The table lists the mean nearest-neighbour distance, electron affinity and minimum direct gap of 9 films that contain antimony, calculated with r2SCAN+D3(BJ) in the unnamed code.

```
crystal            crystal structure                    film  mean nearest-neighbour distance (Å)  electron affinity (eV)  minimum direct gap (eV)
SrCaSbI(110)                  P4/mmm                  16.5 Å                               3.1832                     3.0                    0.585
Ga3Sb2P(010)                    Imm2                  18.7 Å                               2.4507                     4.2                    0.690
Li9Bi2Sb(001)                   Immm                   7.0 Å                               2.7186                     3.4                    0.806
GaHgSbTe(11-20)                  R3m                   6.6 Å                               2.6533                     4.5                    0.879
Al2SbP(11-20)                    R3m                  10.3 Å                               2.4177                     4.4                    1.211
In6SbAs2P3(10-10)               P31m                   6.5 Å                               2.5654                     4.2                    1.558
Si6Sb2N4O3(010)                    –  8 Å, Sb at the surface                               1.7486                     2.7                    1.733
LiSbO3(11-20)                    R-3                   7.8 Å                               1.9475                     5.0                    2.700
LaSbO4(100)                     Pbcn                   8.1 Å                               2.0144                     3.7                    3.152
```

Sorting the crystals by minimum direct gap leaves the electron affinity without any clear order, so the two appear unrelated in this set. No crystal in the table has an electron affinity above that of LiSbO3(11-20), which is 5.0 eV, and none has one below that of Si6Sb2N4O3(010), which is 2.7 eV.